Computed formation energy and mean nearest-neighbour distance for crystals that contain titanium

For 11 crystals that contain titanium, the formation energy and mean nearest-neighbour distance come from calculations with PBEsol in VASP. The table collects them. The calculations do not give the mean atomic mass. It is derived from the formula of each crystal.

| crystal | formation energy (eV/atom) | mean nearest-neighbour distance (Å) | mean atomic mass (u) |
|---|---|---|---|
| BaSrTi2O6 (I4mm) | −3.2440 | 2.0816 | 41.67 |
| Ca6TiO8 (Fm-3m) | −3.1302 | 2.1856 | 27.76 |
| RbYTiO4 (I4mm) | −2.9186 | 2.1402 | 40.89 |
| SrTiFe2O6 (R32) | −2.0361 | 1.9200 | 34.32 |
| Ca2TiGeN4 (I-4) | −1.0911 | 2.0110 | 32.09 |
| ZrTi6PtSi8 (Pm) | −0.7664 | 2.4849 | 49.89 |
| Ti2SiGe3 (C222) | −0.5437 | 2.5769 | 56.95 |
| TiCuPtRu (Pmmm) | −0.4850 | 2.6038 | 101.89 |
| ZrTi2VSi2Ge2 (Pmmm) | −0.4827 | 2.5789 | 54.92 |
| TiNbRe2 (C2/m) | −0.2660 | 2.6838 | 128.30 |
| Ti2ZnAg (P4/mmm) | −0.0759 | 2.7489 | 67.25 |

In general, a larger mean nearest-neighbour distance goes with a higher mean atomic mass. Compare Ca6TiO8 with BaSrTi2O6. The mean nearest-neighbour distance is 2.1856 Å for Ca6TiO8 and 2.0816 Å for BaSrTi2O6. The mean atomic mass is 27.76 u for Ca6TiO8 and 41.67 u for BaSrTi2O6, so it is lower for the crystal with the larger mean nearest-neighbour distance. With almost equal mean nearest-neighbour distances (2.6038 Å and 2.5789 Å), TiCuPtRu and ZrTi2VSi2Ge2 still differ clearly in mean atomic mass: 101.89 u against 54.92 u.